The table below collects the minimum optical phonon frequency and lattice parameter a for 15 crystals of the Cu3Au type, computed with SevenNet-0 in SevenNet 0.13.0. The mean atomic mass column isn't a calculated result, since it simply follows from the formula.

| crystal | mean atomic mass (u) | min. optical phonon at Γ (cm⁻¹) | a (Å) |
|---|---|---|---|
| VZn3 | 61.8 | 144.2 | 3.8335 |
| GaCu3 | 65.1 | 114.8 | 3.6869 |
| CrPt3 | 159.3 | 69.6 | 3.9201 |
| GaNi3 | 61.5 | 146.7 | 3.5765 |
| Ti3Mn | 49.6 | 62.8 | 3.9414 |
| InPt3 | 175.0 | 64.9 | 4.0534 |
| TaRu3 | 121.0 | 70.0 | 3.9057 |
| LuIn3 | 129.9 | 54.3 | 4.6176 |
| GaPt3 | 163.7 | 52.0 | 3.9462 |
| AlPt3 | 153.1 | 67.0 | 3.9244 |
| Ag3Pt | 129.7 | 103.5 | 4.1047 |
| SrPb3 | 177.3 | 17.6 | 5.0405 |
| TiCu3 | 59.6 | 146.7 | 3.6970 |
| VAg3 | 93.6 | 115.1 | 4.1009 |
| TaAl3 | 65.5 | 161.6 | 3.9968 |

There's a trend here: go to a higher mean atomic mass and the minimum optical phonon frequency tends to be lower. Take VAg3 and Ti3Mn, though. The mean atomic mass of VAg3 is higher, 93.6 u to 49.6 u, but its minimum optical phonon frequency, at 115.1 cm⁻¹, is higher than the 62.8 cm⁻¹ of Ti3Mn. There is no simple group trend here. Moving one element down its column of the periodic table, the minimum optical phonon frequency changes direction along the way: AlPt3 67.0 cm⁻¹, GaPt3 52.0 cm⁻¹, InPt3 64.9 cm⁻¹.